**Computed maximum shift of a host atom, defect formation energy and outward shift of the neighbours of point defects in crystals that contain carbon**

Here we have 16 point defects in crystals that contain carbon. Their maximum shift of a host atom, defect formation energy and outward shift of the neighbours were computed with MACE-MPA-0, using MACE 0.3.16.

| crystal | crystal structure | defect | max. shift of a host atom (Å) | defect formation energy (eV) | mean outward shift of neighbours (Å) |
|---|---|---|---|---|---|
| Si4GeSnC4 | R3m | Si vacancy (site 3 of 4), cell of 29 atoms | 2.93 | −0.83 | 0.0 |
| Sc2SeC | R3m | Sc vacancy (3-fold site), cell of 27 atoms | 2.49 | −1.36 | 1.9 |
| In2TeC | R3m | In vacancy (3-fold site), cell of 27 atoms | 0.45 | 2.19 | 0.4 |
| In2CS | P3m1 | S vacancy, cell of 35 atoms | 0.37 | 1.58 | −0.2 |
| Si4SnC5 | P3m1 | Si vacancy (site 1 of 4), cell of 29 atoms | 0.37 | 5.42 | 0.3 |
| Si5C3 | Cm | C-on-Si antisite (next to 3 C), cell of 32 atoms | 0.26 | 2.27 | −0.3 |
| SiC | P6_3mc | C-on-Si antisite (site 3 of 3), cell of 48 atoms | 0.22 | 4.73 | −0.2 |
| Si3GeC2 | Pmm2 | C vacancy (site 2 of 3), cell of 23 atoms | 0.21 | 1.57 | −0.1 |
| CrW3C2N2 | Fmm2 | W vacancy (next to 4 C and 2 N), −2.4% biaxial strain in the (001) plane, cell of 23 atoms | 0.20 | 2.08 | 0.0 |
| Hf3Ti3C2N4 | Cm | C vacancy (next to 2 Hf and 4 Ti), cell of 35 atoms | 0.19 | 1.78 | 0.1 |
| TiSiC2 | R3m | Si-on-Ti antisite, cell of 28 atoms | 0.12 | −0.08 | −0.1 |
| Ti3NbC4 | R-3m | C vacancy (next to 6 Ti), cell of 31 atoms | 0.11 | 0.68 | 0.1 |
| Zr6CN3 | R3 | N vacancy (site 1 of 3), cell of 29 atoms | 0.08 | 3.64 | 0.1 |
| SnC | P6_3mc | C vacancy (site 2 of 3), cell of 35 atoms | 0.07 | 1.30 | −0.1 |
| Nb2CN | R-3m | N vacancy, cell of 27 atoms | 0.07 | 1.28 | 0.0 |
| Ti2C | Fd-3m | C vacancy, cell of 23 atoms | 0.06 | 2.61 | 0.0 |

Looking at the defect formation energy, the Si vacancy in Si4SnC5 sits at the top with 5.42 eV, while the Sc vacancy in Sc2SeC is at the bottom with −1.36 eV. In this table, the maximum shift of a host atom and the defect formation energy show no clear relation to each other. A note on conventions: the defects are neutral, and atoms are exchanged with the pure elements.